For 17 phosphorus-doped crystals that contain oxygen, the substitution energy, maximum atomic spin moment, change in volume per atom and maximum gap near the Fermi level were calculated with PBEsol in the unnamed code and collected in the table below.

| crystal | crystal structure | defect | substitution energy (eV) | max. spin moment of an atom (μB) | change in volume (%) | max. gap near the Fermi level (eV) |
|---|---|---|---|---|---|---|
| HfO2 | Pbca | P-doped, cell of 48 atoms | 9.088 | 0.303 | 2.93 | 2.117 |
| TaAlO4 | C2/m | P-doped, cell of 36 atoms | 8.455 | 0.346 | 4.21 | 1.319 |
| Sc2O3 | C2/m | P-doped, cell of 45 atoms | 7.774 | 0.369 | 2.79 | 1.300 |
| Li2O | antifluorite | P-doped, cell of 48 atoms | 7.336 | 0.377 | 6.25 | 3.056 |
| GdTaO4 | C2/c | P-doped, cell of 24 atoms | 7.281 | 6.874 | 3.72 | 1.149 |
| Al3GaO6 | Cm | P-doped, cell of 30 atoms | 6.884 | 0.273 | 4.09 | 2.320 |
| BaAl2O4 | P6_322 | P-doped, cell of 42 atoms | 6.860 | 0.404 | 5.62 | 2.736 |
| TiO2 | Pbcn | P-doped, cell of 24 atoms | 6.323 | 0.227 | 8.75 | 0.932 |
| WPbO4 | I4_1/a | P-doped, cell of 24 atoms | 5.628 | 0.276 | 4.56 | 1.148 |
| TaNbO5 | P2/m | P-doped, cell of 28 atoms | 5.345 | 0.415 | 2.68 | 0.778 |
| Zn4SiSnO8 | F-43m | P-doped, cell of 56 atoms | 5.344 | 0.239 | 2.54 | 0.793 |
| MgV2O6 | C2/m | P-doped, cell of 54 atoms | 5.279 | 0.542 | 0.66 | 1.127 |
| MgZn7O8 | P3m1 | P-doped, cell of 48 atoms | 4.710 | 0.249 | 2.35 | 0.224 |
| InCuO2 | R-3m | P-doped, cell of 28 atoms | 4.493 | 0.103 | 4.36 | 0.510 |
| CuPb2TeO6 | I4/m | P-doped, cell of 50 atoms | 4.016 | 0.536 | 4.26 | 0.333 |
| LaCO | C2/m | P-doped, cell of 24 atoms | 1.027 | 0.168 | 2.18 | 1.424 |
| Ag3SeNO3 | R3c | P-doped, cell of 32 atoms | -5.034 | 0.155 | -2.47 | 0.684 |

The maximum gap near the Fermi level was largest for P-doped Li2O and smallest for P-doped MgZn7O8, with values of 3.056 eV and 0.224 eV. Where the maximum gap near the Fermi level was larger, the substitution energy was mostly higher too. An example that did not follow was P-doped LaCO against P-doped TiO2. The maximum gap near the Fermi level was 1.424 eV for P-doped LaCO and 0.932 eV for P-doped TiO2, yet the substitution energy of P-doped LaCO (1.027 eV) was lower than that of P-doped TiO2 (6.323 eV). P-doped BaAl2O4 compared with P-doped TaAlO4 is an exception too. Although the maximum gap near the Fermi level of P-doped BaAl2O4 is larger (2.736 eV against 1.319 eV), its substitution energy is lower: 6.860 eV against 8.455 eV. The 3 crystals that contain aluminium averaged 2.125 eV in maximum gap near the Fermi level, while all other crystals averaged 1.113 eV.